The table below lists the volume per atom and effective hole mass of 17 crystals of space group R3, calculated with r2SCAN in the unnamed plane-wave code.

| crystal | volume per atom (Å³) | hole mass (mₑ) |
|---|---|---|
| Ga7As6P | 22.4 | 0.1 |
| NbAgS3 | 21.0 | 1.1 |
| Mg2GeSnS6 | 20.1 | 0.8 |
| SrCa2Ga3Ge3H3 | 18.0 | 0.3 |
| LiSn2BiO6 | 12.6 | 1.7 |
| Ga5InN6 | 12.0 | 0.4 |
| MgTiGeSnO6 | 11.8 | 2.1 |
| ScAlIn2O6 | 11.3 | 1.6 |
| Ti2ZnGeO6 | 11.1 | 4.4 |
| ZrTiZn2O6 | 10.9 | 2.6 |
| HfTiZn2O6 | 10.9 | 2.3 |
| LuGa3O6 | 10.5 | 2.6 |
| LuSc3Al2Ga2O12 | 10.3 | 3.2 |
| LiNb2HO6 | 9.7 | 1.7 |
| LiTa2HO6 | 9.6 | 1.9 |
| AlGaO3 | 9.5 | 1.7 |
| LiV2HO6 | 8.6 | 2.9 |

In terms of effective hole mass, the extremes are Ti2ZnGeO6 (4.4 mₑ) and Ga7As6P (0.1 mₑ). Sorting the table by effective hole mass shows the volume per atom generally decreasing, with some exceptions. Ti2ZnGeO6 and AlGaO3 go against this tendency. Ti2ZnGeO6 has the larger effective hole mass (4.4 mₑ against 1.7 mₑ), yet its volume per atom is larger (11.1 Å³ against 9.5 Å³). For the 12 entries that contain oxygen, the mean effective hole mass comes to 2.4 mₑ. For all other entries it is 0.5 mₑ. In the series LiV2HO6 2.9 mₑ, LiNb2HO6 1.7 mₑ, LiTa2HO6 1.9 mₑ, where only one element changes down a group, the effective hole mass does not change in a single direction.